Here you will find 16 crystals that contain aluminium, each with its Young's modulus, volume per atom, Poisson's ratio and Debye temperature as calculated in SIESTA 5.4.2 at the PBEsol level.

| crystal | Young's modulus (GPa) | volume per atom (Å³) | Poisson's ratio | elastic Debye temperature (K) |
|---|---|---|---|---|
| HfAlCu (half-Heusler) | 177 | 17.4 | 0.272 | 365 |
| LiMg2AlSe4 (I-42m) | 41 | 25.0 | 0.341 | 245 |
| HfZn3AlGa2 (C2/m) | 130 | 17.4 | 0.247 | 339 |
| La3AlC (Pm-3m) | 91 | 27.5 | 0.249 | 281 |
| AlIn3P4 (P-43m) | 89 | 24.4 | 0.288 | 329 |
| Al2BiAs (P-4m2) | 73 | 27.6 | 0.274 | 261 |
| AlGa2SbP2 (P3m1) | 98 | 23.2 | 0.268 | 352 |
| TiAl (P4/mmm) | 180 | 15.9 | 0.253 | 563 |
| AlRu (CsCl type) | 294 | 13.3 | 0.274 | 532 |
| AlAs (wurtzite) | 98 | 23.2 | 0.272 | 375 |
| NaMg2AlSe4 (I-42m) | 29 | 26.5 | 0.365 | 204 |
| Al3Cu (P4/mmm) | 144 | 14.6 | 0.273 | 504 |
| Al3Cu (Cmmm) | 133 | 14.7 | 0.295 | 481 |
| AlPSe4 (I-4) | 36 | 25.7 | 0.239 | 214 |
| AlN (zinc blende) | 294 | 10.5 | 0.254 | 909 |
| AlP (NiAs type) | 131 | 16.1 | 0.298 | 540 |

The Debye temperature mostly rises along with the Young's modulus. HfAlCu and AlP go against this: HfAlCu has a Young's modulus of 177 GPa and AlP one of 131 GPa, but the Debye temperature is 365 K for HfAlCu and 540 K for AlP, so that of HfAlCu is lower. The 3 crystals that contain selenium have a mean Young's modulus of 35 GPa, the others one of 149 GPa.